Table of shear modulus, bulk modulus and elastic constant C44 for crystals that contain germanium

This table collects calculated shear modulus, bulk modulus and elastic constant C44 for 9 crystals that contain germanium. The method throughout is LDA, and the program is CP2K.

```
crystal	structure	shear modulus (GPa)	bulk modulus (GPa)	C44 (GPa)
Ge2SeS	P4/mmm	54.4	72.6	36
Ge7C	R3	47.3	79.3	51
Si2Ge3Sn	I-4m2	52.1	74.4	62
Sc2Ge2Te5	P-3m1	25.0	40.6	20
GeBi2Te3S	R3m	27.4	44.6	37
Ge2Se3S	P3m1	20.5	41.5	10
GeSe	R3m	36.5	55.7	47
CoNiGe4	R-3m	46.4	134.5	44
SiGe3	P-4m2	59.1	79.7	71
```

As a rule, crystals with a higher bulk modulus also have a higher shear modulus, though the tendency is not strict. CoNiGe4 and Ge2SeS show an exception. The bulk modulus is higher for CoNiGe4 (134.5 GPa, against 72.6 GPa for Ge2SeS), yet the shear modulus of CoNiGe4 is lower: 46.4 GPa against 54.4 GPa. The bulk modulus ranges from 40.6 GPa for Sc2Ge2Te5 to 134.5 GPa for CoNiGe4.